**Computed ionisation energy, band gap and electron affinity for a set of single layers**

This section reports the ionisation energy, band gap and electron affinity of 12 single layers. The values were calculated with GPAW, using rSCAN. These calculations start from structures relaxed with a different method, PBE+D3(BJ).

```
crystal  ionisation energy (eV)  band gap (eV)  electron affinity (eV)
VS2                       6.315           0.46                    5.85
ZrSnS4                    6.933           0.59                    6.34
HfSnS4                    6.941           0.64                    6.30
HfSe2                     6.721           1.19                    5.53
Bi2Se3                    6.220           1.24                    4.99
MoSe2                     5.555           1.62                    3.93
PtO2                      7.453           1.99                    5.46
InSe                      6.342           2.01                    4.34
PtS2                      6.730           2.01                    4.72
WS2                       5.960           2.04                    3.92
YIO                       6.601           3.94                    2.66
BeCl2                     8.038           6.48                    1.56
```

When the crystals are compared in pairs, the one with the larger band gap usually has the smaller electron affinity. Compare PtS2 and MoSe2: the band gap is larger for PtS2 (2.01 eV against 1.62 eV), whereas the electron affinity of PtS2 is larger (4.72 eV against 3.93 eV). This does not follow the tendency. Separating the 5 crystals that contain sulfur from the others gives mean band gaps of 1.15 eV and 2.64 eV, respectively.